### Crystals that contain titanium: calculated formation energy, volume per atom and density

Calculations with PBE in Quantum ESPRESSO 7.5 were carried out for 9 crystals that contain titanium, and the resulting formation energy, volume per atom and density are collected below.

| crystal | structure | formation energy (eV/atom) | volume per atom (Å³) | density (g/cm³) |
|---|---|---|---|---|
| TiTa3C4 | Pmmm | -0.760 | 10.963 | 12.094 |
| Ti2Cu3RuW2 | I4mm | 0.021 | 14.453 | 10.845 |
| TiTaNbN3 | P3m1 | -1.218 | 10.394 | 9.685 |
| Ba2TiSnO6 | P4/mmm | -2.609 | 13.736 | 6.495 |
| TiCu | R-3m | 0.102 | 14.534 | 6.365 |
| TiSiGe | C2/c | -0.466 | 15.142 | 5.431 |
| BaCaTi2O6 | I4mm | -3.089 | 13.316 | 4.603 |
| TiAs | zinc blende | -0.288 | 23.908 | 4.264 |
| TiO2 | Pnma | -3.054 | 17.008 | 2.599 |

The density and the volume per atom tend to move in opposite directions, a higher density usually being accompanied by a smaller volume per atom. The tendency does not hold for Ti2Cu3RuW2 compared with BaCaTi2O6. With density values of 10.845 g/cm³ and 4.603 g/cm³, their volumes per atom are 14.453 Å³ and 13.316 Å³, so the volume per atom of Ti2Cu3RuW2 is larger. The mean atomic mass is 94 u for Ti2Cu3RuW2 and 37 u for BaCaTi2O6. This difference is why Ti2Cu3RuW2 is denser although its volume per atom is larger: density is mean atomic mass divided by volume per atom.

Volumes calculated with PBE are usually slightly larger than measured ones. The densities are therefore slightly too low.